The 7 point defects in crystals that contain molybdenum in the table come with their substitution energy, distance to the site's neighbours and maximum atomic spin moment. These are PBE results from VASP.

| crystal | crystal structure | defect | substitution energy (eV) | mean distance to neighbours (Å) | max. spin moment of an atom (μB) |
|---|---|---|---|---|---|
| MoSi2 | Fmmm | Mn-doped, +0.75% biaxial strain in the (110) plane, cell of 27 atoms | 1.018 | 2.6015 | 0.7 |
| Ba2FeMoO6 | Fm-3m | W-doped, cell of 40 atoms | -0.746 | 1.9514 | 3.7 |
| WMoN2 | P6_3/mmc | Mn-doped, cell of 32 atoms | -0.455 | 2.2262 | 2.8 |
| Ba2ZnMoO6 | Fm-3m | N-doped, cell of 40 atoms | 4.847 | 1.9277 | 0.3 |
| AlMo3 | Pm-3n | Mn-doped, cell of 32 atoms | 1.383 | 2.7637 | 2.8 |
| FePt2MoSn2 | R3m | Pb-doped, cell of 24 atoms | 3.493 | 2.9971 | 3.2 |
| Al2CoMo | P4/mmm | Rh-doped, cell of 32 atoms | -1.298 | 2.8053 | 0.5 |

The distance to the site's neighbours does not follow the maximum atomic spin moment in any obvious way. The distance to the site's neighbours ranges from 1.9277 Å for N-doped Ba2ZnMoO6 to 2.9971 Å for Pb-doped FePt2MoSn2. Defect energies are given for atoms exchanged with the pure elements. The defects themselves are neutral.